**Electron affinity, ionisation energy and band gap in a set of single layers**

We list 14 single layers in the table below. Each row shows the electron affinity, ionisation energy and band gap of one crystal. These values were computed with r2SCAN in VASP 6.6.1. All structures had already been relaxed with PBEsol. This is a different method from the one used for the values.

| crystal | electron affinity (eV) | ionisation energy (eV) | band gap (eV) |
|---|---|---|---|
| ZrSnS4 | 6.238 | 6.845 | 0.61 |
| Ti2Se3S | 5.677 | 6.352 | 0.67 |
| Zr2Se3S | 5.566 | 6.737 | 1.17 |
| HgGeBr6 | 5.316 | 7.108 | 1.79 |
| Hf2Se3S | 5.030 | 5.905 | 0.88 |
| CrPS4 | 4.821 | 6.076 | 1.26 |
| GeSnSb4Te4Se4 | 4.594 | 4.935 | 0.34 |
| NbReS4 | 4.455 | 5.971 | 1.52 |
| Bi4Sb2Te9 | 4.238 | 5.280 | 1.04 |
| ScInSb4Se8Br2 | 4.220 | 5.630 | 1.41 |
| BP | 4.154 | 5.254 | 1.10 |
| PdPtSe2S2 | 4.055 | 5.487 | 1.43 |
| MoSe2 | 3.817 | 5.503 | 1.69 |
| SnPbSe2 | 3.090 | 4.257 | 1.17 |

Among these crystals, the ionisation energy is highest for HgGeBr6 (7.108 eV). It is lowest for SnPbSe2 (4.257 eV). Crystals with a larger electron affinity mostly have a higher ionisation energy as well. GeSnSb4Te4Se4 and MoSe2 go against this tendency. The electron affinity of GeSnSb4Te4Se4 is larger, at 4.594 eV against 3.817 eV. Yet its ionisation energy is lower, at 4.935 eV against 5.503 eV. The mean ionisation energy is 6.196 eV for the 7 crystals that contain sulfur. It is 5.424 eV for all other crystals.